Using UPET with PET-OMat-S, we obtained the elastic constant C12 and minimum optical phonon frequency of 11 crystals that contain rhodium, listed in the table below.

```
crystal	structure	C12 (GPa)	min. optical phonon at Γ (cm⁻¹)
Al2NiRh	Heusler	167.0	164.3
Ti2MnRh	P4/mmm	110.6	156.2
MnRhBiAs	P3m1	48.6	118.0
MnNiRhPb	F-43m	142.0	105.0
Ga2RhRu	P4/mmm	136.8	101.8
Cu7Rh	Fm-3m	137.5	100.8
Ti2Al3RhRu4	P4mm	128.3	70.8
Ta2Al5Rh	P4/mmm	138.9	67.8
LaRhSn3	I4mm	55.5	63.0
CrFeRh4Ge2	R-3m	176.3	53.6
MgRhAs2	R3m	89.7	37.3
```

We find no clear link between the minimum optical phonon frequency and the elastic constant C12 for this set of crystals. The 3 crystals that contain manganese have a mean minimum optical phonon frequency of 126.4 cm⁻¹, the others one of 82.4 cm⁻¹.